Calculated values of elastic constant C33, elastic constant C13 and mean nearest-neighbour distance are given below for 11 crystals of space group P-6m2 that contain phosphorus. All calculations were performed with PET-OMat-S in UPET 0.3.1.

| crystal | C33 (GPa) | C13 (GPa) | mean nearest-neighbour distance (Å) |
|---|---|---|---|
| Co2AsP | 268 | 133.0 | 2.34 |
| Ta2Nb3P5 | 443 | 131.4 | 2.55 |
| K6AsP | 29 | 4.2 | 3.36 |
| TiWPS | 199 | 100.9 | 2.45 |
| Cs2HfPCl | 46 | 8.5 | 3.08 |
| Fe2PI | 124 | 29.1 | 2.41 |
| La2CdP2Te | 82 | 32.8 | 2.74 |
| Cr2AsP | 182 | 61.7 | 2.45 |
| Rb4CuPBr3 | 66 | 4.6 | 3.14 |
| Cs2ZrPCl | 43 | 5.9 | 3.09 |
| TaNb4P5 | 437 | 125.5 | 2.55 |

In general, the elastic constant C13 is higher where the elastic constant C33 is higher. One exception is given by Ta2Nb3P5 and Co2AsP, with values of elastic constant C33 of 443 GPa and 268 GPa and values of elastic constant C13 of 131.4 GPa and 133.0 GPa. Here the crystal with the higher elastic constant C33, Ta2Nb3P5, has the lower elastic constant C13. Ta2Nb3P5 shows the highest elastic constant C33 of the table and K6AsP the lowest.